### Table of Young's modulus, Poisson's ratio and formation energy for crystals that contain nickel

Each row holds one of 15 crystals that contain nickel. The columns give Young's modulus, Poisson's ratio and formation energy. The values come from calculations with PET-OMat-S in UPET.

| crystal | Young's modulus (GPa) | Poisson's ratio | formation energy (eV/atom) |
|---|---|---|---|
| In2NiAgAu (P3m1) | 53 | 0.40 | −0.07 |
| Ni8Cu2Ag2SnSb3 (I4/mmm) | 88 | 0.39 | −0.05 |
| Ni2AuPtSi2 (P3m1) | 116 | 0.36 | −0.31 |
| CoNiSn2 (Pnnm) | 117 | 0.33 | −0.14 |
| NiPd5 (P-3m1) | 126 | 0.37 | 0.01 |
| ZrHfNbNiSi4 (P1) | 155 | 0.32 | −0.56 |
| TiAlNi2 (Heusler) | 163 | 0.33 | −0.63 |
| Mn2Fe2Co10NiPd (I4/mmm) | 191 | 0.22 | 0.04 |
| CoNi4Pd2Pt (P4mm) | 203 | 0.32 | 0.00 |
| FeCo2Ni (P2/m) | 215 | 0.28 | −0.01 |
| FeCoNi9Pt (P3m1) | 234 | 0.29 | −0.04 |
| CoNiPt (Imm2) | 235 | 0.27 | −0.08 |
| CoNiPt (P2/m) | 235 | 0.30 | −0.07 |
| FeNi3 (Cu3Au type) | 239 | 0.25 | −0.09 |
| FeNi3B2 (Fmm2) | 258 | 0.32 | −0.25 |

The Young's modulus and the Poisson's ratio tend to move in opposite directions in this table. Compare FeNi3B2 with Mn2Fe2Co10NiPd. The Young's modulus of FeNi3B2 is higher: 258 GPa against 191 GPa. The Poisson's ratio of FeNi3B2 is higher: 0.32 against 0.22. In the table, 5 crystals contain iron. Their mean Young's modulus is 227 GPa, against 149 GPa for the rest. The Young's modulus ranges from 53 GPa for In2NiAgAu to 258 GPa for FeNi3B2.

Not every crystal listed here is known to be makeable. Some exist only as calculated structures.